# Results on elastic constant C11 and shear modulus for crystals that contain hafnium

Calculations with UPET 0.3.1 at the PET-MAD-S 1.6+D3(BJ) level have now been completed for 11 crystals that contain hafnium, and the table gives their elastic constant C11 and shear modulus.

| crystal | structure | C11 (GPa) | shear modulus (GPa) |
|---|---|---|---|
| HfS2 | CdI2 type | 139.6 | 23.66 |
| Hf3Si3N8 | R3 | 260.1 | 85.30 |
| HfSn3SeS7 | P3m1 | 128.5 | 21.13 |
| ZrHfTi2S8 | P3m1 | 139.5 | 26.85 |
| NaLiHfMoO6 | R3 | 181.7 | 58.23 |
| HfGeSeS3 | P3m1 | 125.9 | 20.27 |
| HfSn4Se2S8 | P3m1 | 126.6 | 21.48 |
| HfSnSe2S2 | P-3m1 | 123.3 | 25.36 |
| LiHfAlPd | F-43m | 174.7 | 64.08 |
| HfSi4GeN8 | F-43m | 377.8 | 143.85 |
| HfSnSe3S | P3m1 | 117.8 | 21.36 |

Where the shear modulus is higher, the elastic constant C11 is usually higher too. Against this trend, HfSnSe2S2 has a higher shear modulus than HfSn3SeS7 (25.36 GPa and 21.13 GPa), but its elastic constant C11 of 123.3 GPa is lower than the 128.5 GPa of HfSn3SeS7. For the rest of the table the mean shear modulus is 87.86 GPa, whereas the 7 crystals that contain sulfur average 22.87 GPa.